**Summary of electron affinity, band gap and ionisation energy for films that contain antimony**

The table below gives the calculated electron affinity, band gap and ionisation energy of 8 films that contain antimony, obtained with PBE in VASP.

```
crystal,crystal structure,film,electron affinity (eV),band gap (eV),ionisation energy (eV)
AlInSbAs(11-20),R3m,4.4 Å,3.694,1.50,5.2
Ga4In2SbAsP4(100),–,"8 Å, Sb at the surface",3.805,1.15,5.0
Sb4Te5Se(010),Cm,8.5 Å,4.024,0.92,4.9
GaIn2SbAs2(11-20),P3m1,8.8 Å,4.036,0.77,4.8
Ga5Sb2As3(110),–,"10 Å, Sb at the surface",4.101,0.35,4.5
Al5SbAs3P(010),Imm2,8.2 Å,4.206,0.76,5.0
Al2SbAs(100),P-4m2,10.6 Å,4.390,0.48,4.9
Ga3Sb2As(100),Imm2,6.4 Å,4.532,0.19,4.7
```

Of these crystals, AlInSbAs(11-20) has the largest band gap, at 1.50 eV, whilst Ga3Sb2As(100) has the smallest band gap, at 0.19 eV. On the whole, the electron affinity is smaller where the band gap is larger. The tendency does not hold for Al5SbAs3P(010) against Ga5Sb2As3(110): the band gap is larger for Al5SbAs3P(010) (0.76 eV against 0.35 eV), whereas its electron affinity is larger (4.206 eV against 4.101 eV).